## Volume per atom and density of crystals that contain selenium

The table listed the volume per atom and density of 8 crystals that contain selenium, calculated with PBEsol+D3(BJ)+ATM in GPAW. The mean atomic mass came from the formula alone and needed no calculation.

```
crystal     structure  volume per atom (Å³)  density (g/cm³)  mean atomic mass (u)
Cd2SeS           P3m1                 25.58              5.5                 83.96
CdSe         wurtzite                 27.27              5.8                 95.69
PtTeSe           P3m1                 20.89             10.6                133.88
TaSeS            P3m1                 18.57              8.7                 97.33
TiSe           P4/nmm                 19.81              5.3                 63.42
PtSe2       CdI2 type                 18.91             10.3                117.67
Li2Se    antifluorite                 16.68              3.1                 30.95
TiTeSe           P3m1                 21.45              6.6                 84.81
```

Sorting the crystals by volume per atom left their values of mean atomic mass without any clear pattern. The largest volume per atom was calculated for CdSe, at 27.27 Å³, and the smallest volume per atom for Li2Se, at 16.68 Å³.